# Calculated outward shift of the neighbours, defect formation energy and maximum shift of a host atom of point defects in crystals that contain zinc

The following table reports calculated outward shift of the neighbours, defect formation energy and maximum shift of a host atom for 10 point defects in crystals that contain zinc, obtained with MACE-MPA-0 in MACE.

```
crystal     crystal structure                                                                                      defect  mean outward shift of neighbours (Å)  defect formation energy (eV)  max. shift of a host atom (Å)
ZnIn2S4                     –                                                         Zn vacancy, sheet, cell of 27 atoms                                 0.746                          3.50                           0.79
MgZnO2                   P3m1                                                  Mg vacancy (site 3 of 3), cell of 35 atoms                                 0.266                          7.08                           0.48
MgZn2O3                  C2/m                                                   O vacancy (site 2 of 4), cell of 23 atoms                                -0.059                          5.20                           0.48
ZnCdSiO4           I2_12_12_1                                                         Zn-on-Si antisite, cell of 28 atoms                                 0.262                          7.75                           0.40
Mg3ZnO4                    Pm                                                   O vacancy (site 2 of 4), cell of 31 atoms                                -0.093                          5.92                           0.36
MgZn3O4                  P3m1                                                   O vacancy (site 4 of 8), cell of 47 atoms                                -0.113                          5.88                           0.32
ZnBe3O4                 I-42m  Zn-on-Be antisite (site 2 of 2), +0.5% biaxial strain in the (001) plane, cell of 32 atoms                                 0.226                          3.13                           0.23
Mg2ZnHgO4              P4/mmm                                                         Zn-on-Mg antisite, cell of 32 atoms                                 0.018                          2.79                           0.19
Zn2CdTe3                 P3m1                                                  Zn vacancy (site 2 of 2), cell of 23 atoms                                -0.118                          1.63                           0.16
Ba3ZnRu2O9              P-3m1                                                  O vacancy (next to 2 Ru), cell of 29 atoms                                 0.110                          3.01                           0.12
```

In general, the defect formation energy increases with the maximum shift of a host atom, so that a larger maximum shift of a host atom mostly goes along with a higher defect formation energy. For the Zn vacancy in ZnIn2S4 and the Zn-on-Si antisite in ZnCdSiO4 the trend is reversed: the Zn vacancy in ZnIn2S4 has the larger maximum shift of a host atom of the two (0.79 Å against 0.40 Å), while its defect formation energy is lower (3.50 eV against 7.75 eV). Values of the maximum shift of a host atom span the interval between 0.12 Å, found for the O vacancy in Ba3ZnRu2O9, and 0.79 Å, found for the Zn vacancy in ZnIn2S4. Only neutral defects are considered here, and the energies assume that atoms are exchanged with the pure elements.